Crystals of space group C2 compared by volume per atom and bulk modulus

Calculations with SevenNet-l3i5 in SevenNet 0.13.0 supplied the volume per atom and bulk modulus for the 9 crystals of space group C2 listed here.

```
crystal       volume per atom (Å³)  bulk modulus (GPa)
AlInHgTe2Se2                32.109                  25
PtSn3Se2S6                  24.175                  34
Al10Ga2C3                   19.458                  53
Cu2As2O7                    13.180                  56
CdAu3P6                     20.152                  66
Mg3Si2GeP6                  21.721                  67
ZrTiSi3Ge                   15.787                 113
LaLuNb2O8                   13.223                 121
Hf2Ta3WC6                   11.548                 284
```

The table points to an inverse tendency: the volume per atom mostly declines as the bulk modulus grows. The tendency does not hold everywhere. For Mg3Si2GeP6, the bulk modulus is 67 GPa, above the 53 GPa of Al10Ga2C3, but the volume per atom of Mg3Si2GeP6, 21.721 Å³, is larger than that of Al10Ga2C3, 19.458 Å³. The volume per atom ranges from 11.548 Å³ for Hf2Ta3WC6 to 32.109 Å³ for AlInHgTe2Se2. A calculation of this type cannot establish that a crystal can be made, and some of those considered here are so far known only from theory.